This table lists the band gap and maximum zone-centre phonon frequency without LO shift of 6 crystals that contain silver, calculated with PBE+D3 in VASP. The mean atomic mass isn't a calculated result. It follows directly from the formula.

| crystal | band gap (eV) | max. phonon at Γ, no LO shift (cm⁻¹) | mean atomic mass (u) |
|---|---|---|---|
| Zn2AgAu (Heusler) | 0.000 | 135.4 | 108.9 |
| Na2TlAgO2 (I4mm) | 1.074 | 503.1 | 65.0 |
| AgF (rock salt) | 0.000 | 164.1 | 63.4 |
| CuAgO (Cmme) | 0.222 | 647.3 | 62.5 |
| Na2InAgO2 (I4mm) | 0.156 | 503.9 | 50.1 |
| KNa2AgO2 (I4mm) | 1.798 | 518.2 | 37.5 |

Compare Na2TlAgO2 and Na2InAgO2: almost the same maximum zone-centre phonon frequency without LO shift, at 503.1 cm⁻¹ and 503.9 cm⁻¹, but a band gap of 1.074 eV against 0.156 eV. On the whole, a higher maximum zone-centre phonon frequency without LO shift goes along with a larger band gap in this table. CuAgO doesn't follow this tendency: its maximum zone-centre phonon frequency without LO shift is higher than that of Na2TlAgO2 (647.3 cm⁻¹ against 503.1 cm⁻¹), yet its band gap is smaller (0.222 eV against 1.074 eV).